Effective hole mass and minimum direct gap across crystals that contain hafnium

For 11 crystals that contain hafnium, the effective hole mass and minimum direct gap were calculated with r2SCAN+rVV10, using VASP 6.6.1. The results are collected in the table that follows. Before these calculations, the structures were relaxed with a different method, PBE+D3(BJ). The column for mean atomic mass stands apart from the others, since it is obtained from the formula alone.

| crystal | structure | hole mass (mₑ) | mean atomic mass (u) | minimum direct gap (eV) |
|---|---|---|---|---|
| Hf3TeSe5 | R3 | 0.25 | 117.55 | 1.2 |
| Hf2Se3S | P3m1 | 0.27 | 104.33 | 1.6 |
| ZrHf2Se2S4 | P3m1 | 0.33 | 81.60 | 1.5 |
| Hf2Se3S | Cm | 0.34 | 104.33 | 0.7 |
| HfSe2 | CdI2 type | 0.40 | 112.14 | 1.7 |
| Hf2SeS3 | Cm | 0.41 | 88.69 | 1.0 |
| HfSn4S10 | C2/m | 0.54 | 64.93 | 1.4 |
| ZrHf3Se2S6 | Pm | 0.59 | 81.42 | 0.9 |
| ZrHfS4 | P2_1/m | 0.65 | 66.33 | 1.2 |
| Hf2SnS6 | C2/m | 0.66 | 74.23 | 1.6 |
| HfZnAl2O6 | P-3m1 | 1.70 | 39.38 | 1.5 |

As a rule, though not without exceptions, the mean atomic mass falls as the effective hole mass rises. The trend fails for HfSe2 against ZrHf2Se2S4: HfSe2 leads in effective hole mass (0.40 mₑ against 0.33 mₑ), but its mean atomic mass is higher (112.14 u against 81.60 u). Averaged over the 7 crystals that contain selenium, the effective hole mass is 0.37 mₑ. For the remainder, the average is 0.89 mₑ. The effective hole mass ranges from 0.25 mₑ for Hf3TeSe5 to 1.70 mₑ for HfZnAl2O6.